The following values of formation energy and lattice parameter c were obtained from LDA calculations in VASP for 7 crystals of space group P1 that contain selenium. The mean atomic mass follows from the chemical formula alone and is not a result of the calculations.

```
crystal        mean atomic mass (u)  formation energy (eV/atom)  c (Å)
Bi4Sb4Te10SeS                 135.5                       −0.17  10.19
Ba4Se3S5                       78.9                       −1.53   9.16
Mg3Zn5Te2Se6                   70.6                       −0.77   8.21
AlTlCu2SeS3                    66.7                       −0.56   6.65
Mg5Zn3Te2Se6                   65.4                       −0.92   8.33
Mg3ZnTeSe3                     62.9                       −0.99   8.39
AlInCu2SeS3                    55.5                       −0.69   6.60
```

The lattice parameter c is largest for Bi4Sb4Te10SeS, at 10.19 Å, and smallest for AlInCu2SeS3, at 6.60 Å. As a general tendency, the lattice parameter c is larger where the mean atomic mass is higher. One exception concerns Mg3Zn5Te2Se6 and Mg3ZnTeSe3. The mean atomic mass is higher for Mg3Zn5Te2Se6 (70.6 u) than for Mg3ZnTeSe3 (62.9 u), while the lattice parameter c of Mg3Zn5Te2Se6, at 8.21 Å, is smaller than that of Mg3ZnTeSe3, at 8.39 Å.